The table below gives the change in volume per atom and distance to the site's neighbours of 15 point defects in crystals that contain sulfur, as calculated with CHGNet 0.3.0+D3(BJ) in the chgnet package.

<table>
<tr><th>crystal</th><th>crystal structure</th><th>defect</th><th>change in volume (%)</th><th>mean distance to neighbours (Å)</th></tr>
<tr><td>GaS</td><td>P6_3/mmc</td><td>Cl-doped, cell of 32 atoms</td><td>1.51</td><td>2.6530</td></tr>
<tr><td>SiSeS</td><td>P3m1</td><td>Al-doped, cell of 27 atoms</td><td>-0.08</td><td>2.4628</td></tr>
<tr><td>ZnGa2S4</td><td>I-4</td><td>Pb-doped, cell of 35 atoms</td><td>2.08</td><td>2.6773</td></tr>
<tr><td>WMo3S8</td><td>Cm</td><td>Sc-doped, cell of 48 atoms</td><td>0.97</td><td>2.5045</td></tr>
<tr><td>WMo3Se3S5</td><td>Pm</td><td>Re-doped, cell of 24 atoms</td><td>-0.28</td><td>2.4308</td></tr>
<tr><td>Ga3InSe3S</td><td>P3m1</td><td>Si-doped, cell of 32 atoms</td><td>-1.34</td><td>2.3600</td></tr>
<tr><td>AlCuSeS</td><td>Cm</td><td>25% Cl, −2.25% biaxial strain in the (11-20) plane</td><td>1.87</td><td>2.5558</td></tr>
<tr><td>ZnS</td><td>wurtzite</td><td>W-doped, cell of 36 atoms</td><td>0.63</td><td>2.3989</td></tr>
<tr><td>AlS</td><td>P6_3mc</td><td>Br-doped, cell of 48 atoms</td><td>0.39</td><td>2.4994</td></tr>
<tr><td>CaBe2CS</td><td>P3m1</td><td>P-doped, +1.2% biaxial strain in the (0001) plane, cell of 30 atoms</td><td>-0.18</td><td>2.1929</td></tr>
<tr><td>SnSeS</td><td>C2/m</td><td>25% Nb</td><td>-3.55</td><td>2.5597</td></tr>
<tr><td>ZrHfSeS3</td><td>P3m1</td><td>Te-doped, cell of 24 atoms</td><td>1.67</td><td>2.8682</td></tr>
<tr><td>Hg3SeS2</td><td>C2</td><td>P-doped, cell of 24 atoms</td><td>0.30</td><td>2.4338</td></tr>
<tr><td>SbSBr</td><td>Pnma</td><td>12.5% Pb</td><td>1.07</td><td>3.0233</td></tr>
<tr><td>Ga2In2Se3S</td><td>P3m1</td><td>12.5% Pb</td><td>1.10</td><td>2.7187</td></tr>
</table>

- Crystals with a larger distance to the site's neighbours tend, on the whole, to have a larger change in volume per atom as well.
- The tendency does not hold for SnSeS with 25% Nb and W-doped ZnS. With a distance to the site's neighbours of 2.5597 Å, SnSeS with 25% Nb lies above W-doped ZnS at 2.3989 Å, yet the change in volume per atom of SnSeS with 25% Nb is smaller, with -3.55 % against 0.63 %.
- A further exception is found in SbSBr with 12.5% Pb and AlCuSeS with 25% Cl: SbSBr with 12.5% Pb has the larger distance to the site's neighbours (3.0233 Å against 2.5558 Å), yet its change in volume per atom (1.07 %) is smaller than that of AlCuSeS with 25% Cl (1.87 %).
- With respect to distance to the site's neighbours, AlCuSeS with 25% Cl and SnSeS with 25% Nb are almost alike, at 2.5558 Å and 2.5597 Å. With respect to change in volume per atom, they are not: 1.87 % against -3.55 %.
- At the upper end of the range in change in volume per atom stands Pb-doped ZnGa2S4, with 2.08 %. At the lower end stands SnSeS with 25% Nb, with -3.55 %.